Debye temperature, elastic constant C11 and minimum optical phonon frequency of crystals that contain carbon

We calculated the Debye temperature, elastic constant C11 and minimum optical phonon frequency of 17 crystals that contain carbon with SevenNet-0, using SevenNet. The results are listed below.

| crystal | structure | elastic Debye temperature (K) | C11 (GPa) | min. optical phonon at Γ (cm⁻¹) |
|---|---|---|---|---|
| Hf2PC | R3m | 205.25 | 155.91 | 63.15 |
| Si2Sn2C | R3m | 214.12 | 66.07 | 32.50 |
| Ta2CO | P-6m2 | 288.89 | 288.78 | -268.23 |
| ScNbInC | P6_3mc | 321.49 | 179.30 | 40.46 |
| TaMo3C4 | Pm-3m | 342.94 | 428.90 | -133.08 |
| ZrHfSeC | R3m | 366.65 | 235.47 | 107.95 |
| WSiC2 | P6_3mc | 376.12 | 314.65 | 46.21 |
| Li3LaSeC | P3m1 | 378.43 | 118.21 | 88.21 |
| Hf2NbCN2 | P-3m1 | 425.37 | 430.55 | 88.47 |
| Hf2TiCN2 | P3m1 | 485.74 | 396.17 | 81.10 |
| Hf6AlC7 | R-3m | 496.03 | 437.70 | 53.11 |
| HfCrC2 | R-3m | 499.70 | 305.56 | 120.81 |
| Hf2TiCN2 | P-3m1 | 509.90 | 465.78 | 100.85 |
| V6CN2 | P-31m | 530.09 | 381.61 | 133.14 |
| ScHfC2 | R-3m | 557.73 | 380.84 | 173.05 |
| TaNb3C4 | Pm-3m | 566.57 | 605.85 | 77.31 |
| Ti2VCN2 | P-3m1 | 681.03 | 416.73 | 104.96 |

Of all entries, TaNb3C4 has the highest elastic constant C11 (605.85 GPa) and Si2Sn2C the lowest elastic constant C11 (66.07 GPa). The Debye temperature and the elastic constant C11 tend to rise together: a higher Debye temperature usually comes with a higher elastic constant C11.

HfCrC2 and TaMo3C4 go against this tendency. HfCrC2 has the higher Debye temperature (499.70 K against 342.94 K), yet its elastic constant C11 is lower: 305.56 GPa against 428.90 GPa. ScHfC2 and TaNb3C4 share almost the same Debye temperature (557.73 K and 566.57 K). The elastic constant C11 still differs clearly, 380.84 GPa for ScHfC2 against 605.85 GPa for TaNb3C4. Averaged over the 3 crystals that contain tantalum, the elastic constant C11 is 441.18 GPa. For the rest it is 306.04 GPa. The table lists imaginary phonon frequencies as negative numbers. Where one appears, the structure is not stable in this form.